Here are the defect formation energy and outward shift of the neighbours I calculated for 10 sulfur vacancies, using SevenNet-l3i5 as implemented in SevenNet 0.13.0.

| crystal | crystal structure | defect | defect formation energy (eV) | mean outward shift of neighbours (Å) |
|---|---|---|---|---|
| CdS | zinc blende | S vacancy, cell of 31 atoms | 2.9 | -0.54 |
| ZnS | R3m | S vacancy (site 5 of 5), cell of 29 atoms | 4.0 | -0.26 |
| Cd6SeS5 | Cm | S vacancy (site 2 of 5), cell of 35 atoms | 2.8 | -0.26 |
| MgZnCd2S4 | Pm | S vacancy (next to 3 Cd and 1 Mg), cell of 31 atoms | 2.3 | -0.16 |
| GaMo4S8 | F-43m | S vacancy (3-fold site), cell of 25 atoms | 2.1 | -0.12 |
| Zn4TeSeS2 | R3m | S vacancy (site 2 of 2), cell of 31 atoms | 3.6 | -0.02 |
| CuS2 | Pa-3 | S vacancy, cell of 23 atoms | 0.7 | 0.02 |
| WS2 | – | S vacancy, sheet, cell of 35 atoms | 1.2 | 0.06 |
| Sb2Te2S | – | S vacancy, sheet, cell of 34 atoms | 0.3 | 0.24 |
| Co2NiS4 | spinel | S vacancy, cell of 27 atoms | 1.8 | 0.25 |

No crystal in the table has an outward shift of the neighbours above that of the S vacancy in Co2NiS4, which is 0.25 Å, or below that of the S vacancy in CdS, which is -0.54 Å. The defect formation energy tends to move opposite to the outward shift of the neighbours, in the sense that crystals whose outward shift of the neighbours is larger mostly have a lower defect formation energy. An example that does not follow the pattern is the S vacancy in Zn4TeSeS2, whose outward shift of the neighbours of -0.02 Å exceeds the -0.26 Å of the S vacancy in Cd6SeS5, while the defect formation energy of the S vacancy in Zn4TeSeS2 (3.6 eV) is higher than that of the S vacancy in Cd6SeS5 (2.8 eV). Among the crystals that contain cadmium, of which there are 3, the mean outward shift of the neighbours comes to -0.32 Å. The other crystals have a mean of 0.02 Å.

All defects here are neutral, with energies given for atoms exchanged with the pure elements.